Each of the 11 point defects in crystals that contain cobalt in this table has its distance to the site's neighbours, substitution energy and change in volume per atom from a SevenNet-0 calculation run in SevenNet.

<table>
<tr><th>crystal</th><th>crystal structure</th><th>defect</th><th>mean distance to neighbours (Å)</th><th>substitution energy (eV)</th><th>change in volume (%)</th></tr>
<tr><td>Fe2CoGe</td><td>F-43m</td><td>Mn-doped, cell of 32 atoms</td><td>2.46</td><td>0.0</td><td>-0.132</td></tr>
<tr><td>NbCo2</td><td>cubic Laves</td><td>Ti-doped, cell of 24 atoms</td><td>2.82</td><td>-0.5</td><td>-0.556</td></tr>
<tr><td>CoNiPdSi6</td><td>P3m1</td><td>Ru-doped, cell of 36 atoms</td><td>2.41</td><td>-0.3</td><td>1.302</td></tr>
<tr><td>FeCo3B2</td><td>Fmm2</td><td>Ru-doped, cell of 36 atoms</td><td>2.53</td><td>0.6</td><td>1.587</td></tr>
<tr><td>Co4NiSi10</td><td>C2/m</td><td>Au-doped, cell of 30 atoms</td><td>2.58</td><td>1.9</td><td>3.991</td></tr>
<tr><td>CoNiPt</td><td>P3m1</td><td>Al-doped, cell of 27 atoms</td><td>2.63</td><td>-2.3</td><td>-1.061</td></tr>
<tr><td>CoGe</td><td>P2_13</td><td>Fe-doped, cell of 32 atoms</td><td>2.67</td><td>0.2</td><td>-0.120</td></tr>
<tr><td>Co2Si</td><td>Pnma</td><td>Fe-doped, cell of 24 atoms</td><td>2.53</td><td>0.2</td><td>0.392</td></tr>
<tr><td>Co</td><td>Fd-3m</td><td>Ag-doped, cell of 24 atoms</td><td>2.84</td><td>0.7</td><td>3.751</td></tr>
<tr><td>GaCo</td><td>CsCl type</td><td>Ru-doped, cell of 32 atoms</td><td>2.54</td><td>1.0</td><td>0.398</td></tr>
<tr><td>Fe4CoNi2Pt</td><td>P4/mmm</td><td>Zn-doped, cell of 32 atoms</td><td>2.65</td><td>-0.3</td><td>0.329</td></tr>
</table>

Of all the crystals listed, Au-doped Co4NiSi10 has the highest substitution energy (1.9 eV) and Al-doped CoNiPt the lowest substitution energy (-2.3 eV). A higher substitution energy generally goes with a larger change in volume per atom here, although individual crystals may not follow it. One pair that goes against it is Fe-doped CoGe and Ru-doped CoNiPdSi6. Although Fe-doped CoGe has the higher substitution energy, 0.2 eV compared with -0.3 eV, its change in volume per atom of -0.120 % is smaller than the 1.302 % of Ru-doped CoNiPdSi6.

The defect energies are for neutral defects, with atoms exchanged with the pure elements.